### A survey of density, mean nearest-neighbour distance and density of states near the Fermi level in crystals that contain vanadium

The table below lists the calculated density, mean nearest-neighbour distance and density of states near the Fermi level of 10 crystals that contain vanadium, obtained with SCAN in VASP. The mean atomic mass is included for reference. It follows from the formula and is not an outcome of the calculations.

```json
[
  {"crystal": "ZrV2", "structure": "cubic Laves", "density (g/cm³)": 6.565, "mean nearest-neighbour distance (Å)": 2.7335, "mean atomic mass (u)": 64.4, "DOS within 0.2 eV of the Fermi level (states/eV per atom)": 1.919},
  {"crystal": "V6FeAu", "structure": "Pm-3", "density (g/cm³)": 8.867, "mean nearest-neighbour distance (Å)": 2.3711, "mean atomic mass (u)": 69.8, "DOS within 0.2 eV of the Fermi level (states/eV per atom)": 0.949},
  {"crystal": "TiVN2", "structure": "Pmm2", "density (g/cm³)": 5.782, "mean nearest-neighbour distance (Å)": 2.0794, "mean atomic mass (u)": 31.7, "DOS within 0.2 eV of the Fermi level (states/eV per atom)": 0.755},
  {"crystal": "VRh2Sn", "structure": "I4/mmm", "density (g/cm³)": 10.435, "mean nearest-neighbour distance (Å)": 2.7190, "mean atomic mass (u)": 93.9, "DOS within 0.2 eV of the Fermi level (states/eV per atom)": 0.688},
  {"crystal": "ScV2N2Cl", "structure": "P-6m2", "density (g/cm³)": 4.749, "mean nearest-neighbour distance (Å)": 2.0715, "mean atomic mass (u)": 35.1, "DOS within 0.2 eV of the Fermi level (states/eV per atom)": 0.672},
  {"crystal": "TaVWC2", "structure": "R3m", "density (g/cm³)": 12.934, "mean nearest-neighbour distance (Å)": 2.1099, "mean atomic mass (u)": 88.0, "DOS within 0.2 eV of the Fermi level (states/eV per atom)": 0.577},
  {"crystal": "V2RuMo", "structure": "Heusler", "density (g/cm³)": 9.064, "mean nearest-neighbour distance (Å)": 2.6102, "mean atomic mass (u)": 74.7, "DOS within 0.2 eV of the Fermi level (states/eV per atom)": 0.394},
  {"crystal": "TaVC", "structure": "P-3m1", "density (g/cm³)": 11.030, "mean nearest-neighbour distance (Å)": 2.1065, "mean atomic mass (u)": 81.3, "DOS within 0.2 eV of the Fermi level (states/eV per atom)": 0.342},
  {"crystal": "TaVN2", "structure": "P-6m2", "density (g/cm³)": 11.168, "mean nearest-neighbour distance (Å)": 2.1207, "mean atomic mass (u)": 65.0, "DOS within 0.2 eV of the Fermi level (states/eV per atom)": 0.064},
  {"crystal": "Ta4VN5", "structure": "P-6m2", "density (g/cm³)": 13.634, "mean nearest-neighbour distance (Å)": 2.1816, "mean atomic mass (u)": 84.5, "DOS within 0.2 eV of the Fermi level (states/eV per atom)": 0.051}
]
```

The density of states near the Fermi level spans from 0.051 states/eV per atom for Ta4VN5 up to 1.919 states/eV per atom for ZrV2. In this set the density and the density of states near the Fermi level pull in opposite directions: where the density is higher, the density of states near the Fermi level is mostly lower. V6FeAu does not fit this tendency: its density is higher than that of ScV2N2Cl (8.867 g/cm³ against 4.749 g/cm³), yet its density of states near the Fermi level is higher (0.949 states/eV per atom against 0.672 states/eV per atom). Splitting the table helps here: the 4 crystals that contain tantalum average 0.259 states/eV per atom in density of states near the Fermi level, the remaining ones 0.896 states/eV per atom.